**Computed substitution energy, distance to the site's neighbours and change in volume per atom across a set of point defects in crystals that contain oxygen**

All values of substitution energy, distance to the site's neighbours and change in volume per atom in this table come from MACE-MPA-0+D3(BJ) calculations performed with MACE on 19 point defects in crystals that contain oxygen.

```
crystal    crystal structure                      defect  substitution energy (eV)  mean distance to neighbours (Å)  change in volume (%)
Ba2ZrSnO6              Fm-3m  Ti-doped, cell of 40 atoms                     -3.87                           2.0175                 -1.27
ZnO              zinc blende  Al-doped, cell of 32 atoms                     -3.24                           1.7979                 -0.82
Na6S5O                    P3  Sr-doped, cell of 36 atoms                     -1.86                           2.4165                 -0.11
TaBO4               I4_1/amd  Si-doped, cell of 36 atoms                      0.38                           1.5948                  2.74
ZnGeO3                   R-3  Cd-doped, cell of 40 atoms                      0.86                           2.1571                  1.91
ZrHfO4                  Pban   Y-doped, cell of 24 atoms                      1.98                           2.2848                  2.25
MgZn2O3                 Pmm2   S-doped, cell of 48 atoms                      2.70                           2.2954                  2.03
SiGeO4                C222_1  Bi-doped, cell of 24 atoms                      3.29                           2.1319                  7.31
Li5NbO5                 C2/m  Pb-doped, cell of 33 atoms                      3.51                           2.4672                  3.03
BaTiO3                   R3m  Rb-doped, cell of 45 atoms                      3.97                           2.8873                 -0.33
Si2N2O                Cmc2_1  Se-doped, cell of 30 atoms                      4.50                           2.2728                  3.57
MgCO3                   R-3c   H-doped, cell of 30 atoms                      4.60                           1.1359                  0.72
MgZnAl4O8              F-43m  In-doped, cell of 28 atoms                      4.64                           2.1352                  4.34
SiO2                  P3_221   N-doped, cell of 27 atoms                      5.20                           1.6492                  0.25
Na3SbO3                I-43m   P-doped, cell of 28 atoms                      5.40                           2.3377                  5.39
LiBO2                 P2_1/c   N-doped, cell of 32 atoms                      5.49                           1.3508                  2.63
BeO                 P4_2/mnm   H-doped, cell of 64 atoms                      5.74                           1.7027                 -0.75
SrTiO3                I4/mcm  Te-doped, cell of 40 atoms                      7.26                           2.0834                  2.31
ZrO2                  P2_1/c  Ru-doped, cell of 24 atoms                      8.64                           2.1665                 -1.05
```

Within this set, the substitution energy does not follow the change in volume per atom in any obvious way. With 8.64 eV, Ru-doped ZrO2 shows the highest substitution energy in the table, while the lowest substitution energy, -3.87 eV, belongs to Ti-doped Ba2ZrSnO6.

All defects are treated as neutral. Their energies are given for atoms exchanged with the pure elements.